## Calculated mean nearest-neighbour distance and formation energy of crystals of space group Amm2 that contain germanium

Listed are 11 crystals of space group Amm2 that contain germanium with their mean nearest-neighbour distance and formation energy, as calculated by r2SCAN in GPAW 26.7.0.

| crystal | mean nearest-neighbour distance (Å) | formation energy (eV/atom) |
|---|---|---|
| Si3Ge2PbC2 | 2.10 | 0.509 |
| GeSn | 2.73 | 0.282 |
| Si4GeC3 | 1.96 | 0.190 |
| Pd4Si3Ge2 | 2.47 | −0.124 |
| Nb2Mo2Si5Ge3 | 2.66 | −0.316 |
| VMoSi3Ge | 2.58 | −0.318 |
| Cu4Hg2GeSnSe8 | 2.46 | −0.321 |
| TiMoSi3Ge | 2.63 | −0.324 |
| La2Zn6Ge2Sn | 2.67 | −0.468 |
| Ti2NiPd3Ge3 | 2.53 | −0.492 |
| Ti2TaPd3Ge3 | 2.55 | −0.603 |

Values of the mean nearest-neighbour distance range from 1.96 Å for Si4GeC3 to 2.73 Å for GeSn. No clear relation between the formation energy and the mean nearest-neighbour distance is found in this table.